# Point defects in crystals that contain aluminium and their maximum gap near the Fermi level and change in volume per atom

Here we collect the maximum gap near the Fermi level and change in volume per atom of 11 point defects in crystals that contain aluminium. The values come from calculations with PBEsol, run in VASP.

\begin{tabular}{lrrrr}
\hline
crystal & crystal structure & defect & max. gap near the Fermi level (eV) & change in volume (\%) \\
\hline
InAlN2 & P3m1 & 11.1\% Cd & 0.5 & -0.38 \\
ScAlO3 & Pnma & Hf-doped, cell of 40 atoms & 4.6 & 0.47 \\
Al6AsP5 & Cm & Si-doped, cell of 36 atoms & 1.1 & 0.74 \\
AlGa2InAs4 & Pm & 6.25\% Se & 0.2 & 1.07 \\
TaAlO4 & Cmmm & Hf-doped, cell of 24 atoms & 2.2 & 1.10 \\
AlSb & Cmc2\_1 & Pb-doped, +0.5\% biaxial strain in the (11-20) plane, cell of 32 atoms & 0.4 & 1.12 \\
Al2AsP & Cm & 8.33\% Cd & 1.0 & 1.40 \\
Na2LiAlH6 & Fm-3m & Zn-doped, cell of 40 atoms & 1.6 & 2.55 \\
Sc3AlInN5 & R3m & 20\% O & 0.3 & 3.59 \\
AlInCdO4 & R3m & 6.25\% Cl, +1.5\% biaxial strain in the (0001) plane & 0.6 & 4.19 \\
LiAlO2 & P4\_12\_12 & 25\% Cd & 2.7 & 10.00 \\
\hline
\end{tabular}

The maximum gap near the Fermi level ranges from 0.2 eV for AlGa2InAs4 with 6.25% Se to 4.6 eV for Hf-doped ScAlO3. In this set, the change in volume per atom does not follow the maximum gap near the Fermi level in any clear way. The mean maximum gap near the Fermi level is 2.5 eV for the 4 crystals that contain oxygen. It is 0.7 eV for the remaining ones.